Crystals of space group C2/m: effective electron mass and formation energy

Below are the effective electron mass and formation energy of 11 crystals of space group C2/m. They come from PBE calculations in GPAW. Unlike the other columns, the mean atomic mass needs no calculation. The formula gives it.

```
crystal     electron mass (mₑ)  mean atomic mass (u)  formation energy (eV/atom)
Al4SiO8                  0.394                 20.31                       -2.84
Sr2ZrSnO6                0.497                 48.12                       -2.77
Mg5Zn2O7                 0.297                 26.02                       -2.29
LaTaPb2O6                0.367                 83.03                       -2.28
LaTaSn2O6                0.411                 65.33                       -2.26
Mg2ZnCd3O6               0.179                 45.60                       -1.56
YSc4Al2N7                0.305                 30.05                       -1.53
Sc5InN6                  0.335                 35.30                       -1.52
ScInN2                   0.163                 46.95                       -0.74
InCu7O4                  0.223                 51.97                       -0.39
ZrSiGe4N8                0.184                 37.28                       -0.20
```

Sr2ZrSnO6 has the largest effective electron mass, 0.497 mₑ. ScInN2 has the smallest effective electron mass, 0.163 mₑ. Effective electron mass and formation energy mostly run in opposite directions. A larger effective electron mass usually comes with a lower formation energy. An exception is LaTaSn2O6. Its effective electron mass of 0.411 mₑ is larger than the 0.297 mₑ of Mg5Zn2O7. Its formation energy of -2.26 eV/atom is higher than the -2.29 eV/atom of Mg5Zn2O7.